Crystals that contain tungsten: minimum optical phonon frequency, volume per atom, maximum zone-centre phonon frequency without LO shift and density

The table lists the minimum optical phonon frequency, volume per atom, maximum zone-centre phonon frequency without LO shift and density of 13 crystals that contain tungsten, which we calculate with PET-OMat-S in UPET.

| crystal | structure | min. optical phonon at Γ (cm⁻¹) | volume per atom (Å³) | max. phonon at Γ, no LO shift (cm⁻¹) | density (g/cm³) |
|---|---|---|---|---|---|
| VWCN | I-4m2 | -235.0 | 9.7 | 605.79 | 11.15 |
| HfTiWN3 | Imm2 | -128.0 | 10.6 | 624.62 | 11.79 |
| PdWS4 | Imma | -109.1 | 20.4 | 355.31 | 5.67 |
| Ti2W5 | Fmmm | 46.1 | 16.2 | 222.56 | 14.86 |
| Hf3WO8 | P-4m2 | 54.1 | 11.0 | 656.66 | 10.65 |
| HfTi5W2C8 | C2/m | 69.3 | 10.5 | 730.87 | 8.69 |
| Ti2TaWSi4 | Pmm2 | 88.3 | 15.3 | 410.31 | 7.79 |
| PdWSi | I4mm | 96.0 | 14.5 | 301.03 | 12.19 |
| Cr3Ga2W3 | Pmm2 | 97.2 | 14.1 | 270.60 | 12.46 |
| TaW2Mo2 | C2/m | 125.2 | 16.4 | 229.25 | 15.03 |
| AlWN2 | P3m1 | 171.3 | 11.2 | 758.64 | 8.83 |
| AlW | WC type | 180.7 | 15.7 | 369.97 | 11.16 |
| TiWC | P3m1 | 185.9 | 12.7 | 671.75 | 10.65 |

The density ranges from 5.67 g/cm³ for PdWS4 to 15.03 g/cm³ for TaW2Mo2. Where the maximum zone-centre phonon frequency without LO shift is higher, the density is usually lower. An exception is Hf3WO8, whose maximum zone-centre phonon frequency without LO shift of 656.66 cm⁻¹ is higher than that of PdWS4 (355.31 cm⁻¹), while its density, 10.65 g/cm³, is higher than that of PdWS4, 5.67 g/cm³. We report imaginary phonon frequencies as negative values in the table. Any such value means that the structure is not stable in this form.